Computed gap between filled and empty levels and maximum atomic spin moment of point defects in crystals that contain silicon

The table summarizes the gap between filled and empty levels and maximum atomic spin moment computed for 9 point defects in crystals that contain silicon, using the PBE0 method as implemented in VASP. The crystal structures were not relaxed in these calculations but taken from a prior relaxation with PBEsol.

```
crystal,crystal structure,defect,gap between filled and empty levels (eV),max. spin moment of an atom (μB)
SiPbC2,P3m1,"Si vacancy (site 2 of 3), cell of 35 atoms",0.00,0.006
MgSiN2,I-42d,"Mg vacancy, cell of 31 atoms",1.86,0.342
SiC,wurtzite,"25% Sb, −0.75% biaxial strain in the (0001) plane",1.55,0.354
Mg2SiO4,spinel,"Ga-doped, cell of 28 atoms",0.00,0.202
ZrSiC2,P6_3mc,"Lu-doped, +1% biaxial strain in the (0001) plane, cell of 32 atoms",0.00,0.101
Si3N4,I-43d,"Si vacancy, cell of 27 atoms",2.17,0.523
TiSiO4,F-43m,"Ti interstitial, cell of 25 atoms",1.10,1.699
ZnSiN2,R3m,"Zn vacancy, cell of 27 atoms",1.86,0.400
SnSiO4,P2,8.33% N,3.19,0.595
```

A larger maximum atomic spin moment is generally accompanied by a larger gap between filled and empty levels, although the trend is not strict. One counterexample is found in the Ti interstitial in TiSiO4, whose maximum atomic spin moment is larger than that of the Mg vacancy in MgSiN2 (1.699 μB against 0.342 μB) while its gap between filled and empty levels is smaller (1.10 eV against 1.86 eV). For the 3 crystals that contain carbon, the gap between filled and empty levels averages 0.52 eV, against 1.70 eV for all other entries.